**Point defects in crystals that contain phosphorus: gap between filled and empty levels and distance to the site's neighbours**

For this part of the report we calculated the gap between filled and empty levels and distance to the site's neighbours of 6 point defects in crystals that contain phosphorus using PBE+D3(BJ) in VASP, and the results are collected in the table.

```
crystal,crystal structure,defect,gap between filled and empty levels (eV),mean distance to neighbours (Å)
As4P3Cl3,Pc,"S-doped, cell of 40 atoms",0.00,2.5213
GeP,C2/m,"Si-doped, cell of 36 atoms",0.31,2.3313
Al2GaB3P3N3,P-62m,"Pb-doped, cell of 36 atoms",0.00,2.1028
AsPN2F4,Cm,"C-doped, cell of 24 atoms",1.04,1.7826
SnP2O6,R3,12.5% Si,0.82,1.6102
Ga3P3H2,R3m,"As-doped, cell of 32 atoms",1.42,1.5210
```

Most of the time, the crystals whose gap between filled and empty levels is larger are the ones whose distance to the site's neighbours is smaller. Si-doped GeP and Pb-doped Al2GaB3P3N3 depart from this pattern. The gap between filled and empty levels is larger for Si-doped GeP (0.31 eV) than for Pb-doped Al2GaB3P3N3 (0.00 eV), yet the distance to the site's neighbours of Si-doped GeP, at 2.3313 Å, is larger than the 2.1028 Å found for Pb-doped Al2GaB3P3N3.